Debye temperature and elastic constant C44 of crystals of two elements

We calculated Debye temperature and elastic constant C44 for 7 crystals of two elements. All values come from BLYP+D3(BJ) calculations carried out in SIESTA.

| crystal | structure | elastic Debye temperature (K) | C44 (GPa) |
|---|---|---|---|
| Ba2Si | antifluorite | 146 | 4.70 |
| HgTe | P3_221 | 173 | 29.50 |
| Mg3Bi2 | P-3m1 | 202 | 20.66 |
| Sr2Si | antifluorite | 233 | 11.92 |
| Mg3Sb2 | P-3m1 | 269 | 21.65 |
| Mg3As2 | P-3m1 | 362 | 34.56 |
| Mg2Si | antifluorite | 611 | 54.58 |

Among these crystals, Mg2Si has the highest Debye temperature, 611 K, and Ba2Si has the lowest, 146 K. On the whole, Debye temperature and elastic constant C44 rise together in this table: where the Debye temperature is higher, the elastic constant C44 is mostly higher too.

The tendency does not hold for Sr2Si and HgTe. Although the Debye temperature of Sr2Si is higher (233 K compared with 173 K), its elastic constant C44 of 11.92 GPa is lower than the 29.50 GPa of HgTe. Separating the table into crystals that contain magnesium and those that do not gives mean Debye temperatures of 361 K for the 4 in the first group and 184 K for the rest.